**Properties of crystals of two elements: minimum optical phonon frequency, maximum zone-centre phonon frequency without LO shift and density**

Listed here are 12 crystals of two elements with their minimum optical phonon frequency, maximum zone-centre phonon frequency without LO shift and density. The values were calculated with EAM, using LAMMPS.

\begin{tabular}{lrrrr}
\hline
crystal & structure & min. optical phonon at Γ (cm⁻¹) & max. phonon at Γ, no LO shift (cm⁻¹) & density (g/cm³) \\
\hline
ZrTa2 & I4/mmm & 124.37 & 178.9 & 12.934 \\
TiAg3 & P4/mmm & 76.92 & 223.5 & 8.867 \\
Al2Pt & antifluorite & 214.78 & 244.7 & 8.159 \\
CoAu3 & Cu3Au type & 84.75 & 160.8 & 17.411 \\
NiAg3 & Cu3Au type & 115.32 & 193.1 & 10.009 \\
CoCu8 & I4/mmm & 138.09 & 246.4 & 8.907 \\
CuAu7 & Fm-3m & 44.48 & 138.6 & 18.282 \\
TaMo7 & C2/m & 128.31 & 282.3 & 11.162 \\
NiAg & R-3m & 94.14 & 224.6 & 9.504 \\
AgMo7 & C2/m & 128.42 & 275.8 & 10.133 \\
TaMo2 & P4/mmm & 83.97 & 219.4 & 12.652 \\
Fe4Ni & R-3m & 192.89 & 283.3 & 8.014 \\
\hline
\end{tabular}

The density is highest for CuAu7 and lowest for Fe4Ni, the two values being 18.282 g/cm³ and 8.014 g/cm³. On the whole, the maximum zone-centre phonon frequency without LO shift is lower where the density is higher. One exception is TaMo7: its density of 11.162 g/cm³ is higher than the 8.867 g/cm³ of TiAg3, but its maximum zone-centre phonon frequency without LO shift, 282.3 cm⁻¹, is higher than that of TiAg3, 223.5 cm⁻¹. NiAg3 and AgMo7 have almost the same density (10.009 g/cm³ and 10.133 g/cm³), but their maximum zone-centre phonon frequencies without LO shift differ clearly: 193.1 cm⁻¹ against 275.8 cm⁻¹.